Calculated band gap, volume per atom and density of crystals that contain caesium

Calculations with PBE, performed in VASP, provide the band gap, volume per atom and density of 13 crystals that contain caesium, which are shown in the table. The mean atomic mass is derived from the composition given by the formula, not from any calculation.

```
crystal	structure	band gap (eV)	volume per atom (Å³)	mean atomic mass (u)	density (g/cm³)
CsO	Immm	1.66	27.63	74.5	4.5
CsFe2Se3	Cmcm	0.00	28.31	80.3	4.7
Cs3Sb	Fm-3m	0.61	51.07	130.1	4.2
CsRbP2H4O8	Pm	5.05	14.74	25.8	2.9
Cs2Pt	P6_3/mmc	1.67	40.50	153.6	6.3
CsSrCl3	P1	4.98	37.52	65.4	2.9
CsTlCl3	cubic perovskite	0.00	34.97	88.7	4.2
CsSn2Cl5	I4/mcm	3.06	32.93	68.4	3.5
Cs4SnO4	C2/c	2.31	27.54	79.4	4.8
Cs2Ba2I3Cl3	Pmmm	3.76	53.45	102.8	3.2
CsGaSe3	P2_1/c	1.68	35.84	87.9	4.1
Cs2TaBiS6	Fm-3m	0.00	28.74	84.8	4.9
CsLiPb2Cl6	P4/mmm	2.26	36.94	76.7	3.4
```

A higher density usually goes together with a smaller band gap in this table. Not every pair follows this rule. With 6.3 g/cm³ against 4.2 g/cm³, Cs2Pt has a higher density than CsTlCl3, but its band gap is larger: 1.67 eV compared with 0.00 eV. Another case that runs against the tendency involves Cs4SnO4 and Cs3Sb. The density is higher for Cs4SnO4, at 4.8 g/cm³, than for Cs3Sb, at 4.2 g/cm³, whereas the band gap is larger for Cs4SnO4 (2.31 eV) than for Cs3Sb (0.61 eV).